Longitudinal speed of sound, transverse speed of sound and Poisson's ratio of crystals of two elements

For 8 crystals of two elements, the table gives the longitudinal speed of sound, transverse speed of sound and Poisson's ratio that WC calculations in GPAW yield.

| crystal | structure | longitudinal speed of sound (km/s) | transverse speed of sound (km/s) | Poisson's ratio |
|---|---|---|---|---|
| Mg2Si | antifluorite | 7.65 | 4.80 | 0.18 |
| AlP | rock salt | 7.63 | 4.08 | 0.30 |
| NbAs | I4_1md | 6.12 | 3.42 | 0.27 |
| LiMg | CsCl type | 6.09 | 3.59 | 0.23 |
| TaC | zinc blende | 5.45 | 2.66 | 0.34 |
| Na3P | ReO3 type | 4.73 | 2.54 | 0.30 |
| TaGe | rock salt | 4.59 | 2.33 | 0.33 |
| PbSe | rock salt | 3.35 | 1.89 | 0.27 |

The transverse speed of sound ranges from 1.89 km/s for PbSe to 4.80 km/s for Mg2Si. When we move to crystals whose transverse speed of sound is higher, the longitudinal speed of sound mostly becomes higher too. Compare LiMg with NbAs: the transverse speed of sound is 3.59 km/s for LiMg and 3.42 km/s for NbAs, while the longitudinal speed of sound is 6.09 km/s and 6.12 km/s. So the crystal with the higher transverse speed of sound here has the lower longitudinal speed of sound.